Computed transverse speed of sound, elastic constant C13, volume per atom and elastic constant C12 for crystals of space group I-4

For each of 8 crystals of space group I-4, the table shows the transverse speed of sound, elastic constant C13, volume per atom and elastic constant C12. These are calculated values (r2SCAN, the unnamed code).

| crystal | transverse speed of sound (km/s) | C13 (GPa) | volume per atom (Å³) | C12 (GPa) |
|---|---|---|---|---|
| Al5AsP4 | 4.36 | 65 | 20.99 | 54 |
| BeSO4 | 3.83 | 30 | 11.63 | -22 |
| BeSeO4 | 2.98 | 29 | 12.86 | -12 |
| ZnAl2Se4 | 2.54 | 35 | 24.18 | 31 |
| Ga2CdO4 | 2.29 | 74 | 14.30 | 87 |
| InPS4 | 2.08 | 21 | 24.95 | 5 |
| Ga2CuAgSe4 | 2.08 | 54 | 23.32 | 53 |
| GaInAg2Te4 | 1.64 | 38 | 32.38 | 37 |

GaInAg2Te4 has the largest volume per atom in the table, at 32.38 Å³. BeSO4 has the smallest volume per atom, at 11.63 Å³. Ordering the crystals by rising transverse speed of sound puts them roughly in order of falling volume per atom.

Al5AsP4 and BeSeO4 are an exception. Al5AsP4 has a higher transverse speed of sound than BeSeO4 (4.36 km/s and 2.98 km/s), but a larger volume per atom (20.99 Å³ and 12.86 Å³). The mean volume per atom is 12.93 Å³ among the 3 crystals that contain oxygen and 25.16 Å³ among the others.